# Mean nearest-neighbour distance, formation energy and density of crystals of space group P3m1

The table covers 12 crystals of space group P3m1. Their mean nearest-neighbour distance, formation energy and density were not measured but calculated, using vdW-DF-cx as implemented in SIESTA 5.4.2. The mean atomic mass in the table was not a result of the calculations but followed from the formula.

| crystal | mean atomic mass (u) | mean nearest-neighbour distance (Å) | formation energy (eV/atom) | density (g/cm³) |
|---|---|---|---|---|
| NbReTe3S | 115.7 | 2.6636 | −0.2046 | 8.102 |
| ScGe2SbTe5 | 105.6 | 2.9413 | −0.4403 | 5.986 |
| TiTa2Sn2Se10 | 95.8 | 2.6538 | −0.6657 | 6.743 |
| Zr2Mo3Sn2C3 | 74.4 | 2.2908 | 0.4788 | 6.880 |
| Sr3SiSe | 74.0 | 3.1205 | −0.9338 | 3.668 |
| Zn6Se5S | 68.3 | 2.4431 | −0.6315 | 4.965 |
| ScInGeS | 66.1 | 2.6024 | −0.7521 | 4.423 |
| ScInSiS | 55.0 | 2.5758 | −0.6690 | 3.756 |
| Sr2PH | 51.8 | 2.6941 | −0.9144 | 2.978 |
| ScInCS | 51.0 | 2.2212 | −0.4047 | 4.070 |
| AlCoNi | 48.2 | 2.4649 | −0.1398 | 6.921 |
| Al3SbN2 | 38.5 | 2.0489 | −0.9059 | 4.113 |

A higher formation energy tended to go with a higher density in this table. An example that did not follow was ScInCS against TiTa2Sn2Se10. The formation energy was −0.4047 eV/atom for ScInCS and −0.6657 eV/atom for TiTa2Sn2Se10, yet the density of ScInCS (4.070 g/cm³) was lower than that of TiTa2Sn2Se10 (6.743 g/cm³). Another exception was found for Zr2Mo3Sn2C3, which had a higher formation energy than NbReTe3S (0.4788 eV/atom and −0.2046 eV/atom) but a density that was lower (6.880 g/cm³ and 8.102 g/cm³). The formation energy was about the same for TiTa2Sn2Se10 (−0.6657 eV/atom) and ScInSiS (−0.6690 eV/atom), while the density was not: 6.743 g/cm³ for TiTa2Sn2Se10, 3.756 g/cm³ for ScInSiS.